Volume per atom, estimated Vickers hardness and Poisson's ratio of crystals that contain arsenic

Here we look at 8 crystals that contain arsenic. The table shows their volume per atom, estimated Vickers hardness and Poisson's ratio. We calculated these values with PET-OMat-S+D3(BJ), using UPET.

| crystal | structure | volume per atom (Å³) | estimated Vickers hardness (GPa) | Poisson's ratio |
|---|---|---|---|---|
| In5As4P | Cm | 27.954 | 4.0 | 0.2956 |
| Al2InAs2P | I-4m2 | 23.560 | 5.2 | 0.2898 |
| Ga4In3As7 | R3m | 25.372 | 4.4 | 0.2896 |
| Al4AsP3 | Amm2 | 20.849 | 6.7 | 0.2741 |
| Al5As4P | Cm | 22.233 | 6.1 | 0.2734 |
| Al4As3P | R3m | 22.109 | 6.2 | 0.2720 |
| Al4GaSb4As | Cm | 27.678 | 4.6 | 0.2699 |
| Ga5As4P | Cm | 22.362 | 6.0 | 0.2555 |

The estimated Vickers hardness is highest for Al4AsP3. Its value is 6.7 GPa. The estimated Vickers hardness is lowest for In5As4P. Its value is 4.0 GPa. There is a tendency in the table. Crystals with a larger volume per atom generally show a lower estimated Vickers hardness. It holds for most crystals, but not necessarily for all. Here is one exception. The volume per atom of Al4GaSb4As is 27.678 Å³, and that of Ga4In3As7 is 25.372 Å³. So Al4GaSb4As has the larger volume per atom. But the estimated Vickers hardness of Al4GaSb4As is higher: 4.6 GPa, compared with 4.4 GPa for Ga4In3As7. Consider Al5As4P 6.1 GPa, Ga5As4P 6.0 GPa, In5As4P 4.0 GPa. From one crystal to the next, one element is replaced by the next heavier one in its group. Each time, the estimated Vickers hardness decreases. Now split the table into two groups. 3 crystals contain indium. Their mean estimated Vickers hardness is 4.5 GPa. The remaining crystals have a mean estimated Vickers hardness of 5.9 GPa.